The table below lists the effective electron mass and maximum zone-centre phonon frequency without LO shift of 8 crystals that contain gallium, all calculated with r2SCAN in the unnamed plane-wave code.

| crystal | structure | electron mass (mₑ) | max. phonon at Γ, no LO shift (cm⁻¹) |
|---|---|---|---|
| AlGa2In3P6 | P31m | 0.162 | 414.0 |
| GaI3O9 | P6_3 | 0.829 | 833.0 |
| Al3GaIn2P6 | P3m1 | 0.185 | 461.0 |
| GaInO3 | R3c | 0.213 | 656.9 |
| LaYGa2O6 | P4/mmm | 0.562 | 779.2 |
| NaGa2AgTe4 | I-4 | 0.139 | 205.7 |
| Ga4P3N | P-4m2 | 0.138 | 482.1 |
| AlGaAu2S4 | I-4 | 0.144 | 426.5 |

Of all entries, NaGa2AgTe4 has the lowest maximum zone-centre phonon frequency without LO shift at 205.7 cm⁻¹, whereas GaI3O9 reaches 833.0 cm⁻¹, the highest maximum zone-centre phonon frequency without LO shift listed. There is a general tendency for the maximum zone-centre phonon frequency without LO shift to be higher where the effective electron mass is larger. One deviation concerns AlGa2In3P6 and Ga4P3N, where the effective electron mass is larger for AlGa2In3P6 (0.162 mₑ, compared with 0.138 mₑ for Ga4P3N) but the maximum zone-centre phonon frequency without LO shift of AlGa2In3P6 (414.0 cm⁻¹) is lower than that of Ga4P3N (482.1 cm⁻¹). Close agreement in effective electron mass between NaGa2AgTe4 (0.139 mₑ) and Ga4P3N (0.138 mₑ) is not matched by their maximum zone-centre phonon frequency without LO shift, which is 205.7 cm⁻¹ and 482.1 cm⁻¹. Averaged over the 3 entries that contain oxygen, the maximum zone-centre phonon frequency without LO shift is 756.4 cm⁻¹, whereas the remaining crystals average 397.9 cm⁻¹.